# Band gap, volume per atom and density of crystals of space group R3m

The table below lists the band gap, volume per atom and density of 8 crystals of space group R3m, calculated with revPBE+D3(BJ) in CP2K. The mean atomic mass in the table is not a result of the calculations but follows directly from the formula.

| crystal | band gap (eV) | mean atomic mass (u) | volume per atom (Å³) | density (g/cm³) |
|---|---|---|---|---|
| SnPbAs2 | 0.228 | 118.94 | 33.3 | 5.9 |
| GePbAs2 | 0.000 | 107.42 | 29.1 | 6.1 |
| SiPbAs2 | 0.000 | 96.28 | 27.3 | 5.9 |
| Ga4InSb3P2 | 0.000 | 82.09 | 26.1 | 5.2 |
| Al6GaSb2As5 | 0.453 | 60.70 | 24.0 | 4.2 |
| In2CS | 0.000 | 68.43 | 20.8 | 5.5 |
| AlGa6P7 | 1.642 | 47.30 | 19.9 | 3.9 |
| Al2PN | 0.000 | 24.74 | 14.5 | 2.8 |

On the whole, mean atomic mass increases along with volume per atom: where the volume per atom is larger, the mean atomic mass is usually higher too. An exception is found for Al6GaSb2As5 and In2CS: Al6GaSb2As5 has the larger volume per atom of the two (24.0 Å³ against 20.8 Å³), yet its mean atomic mass is lower (60.70 u against 68.43 u). In terms of volume per atom, SnPbAs2 comes out on top with 33.3 Å³, and Al2PN at the bottom with 14.5 Å³.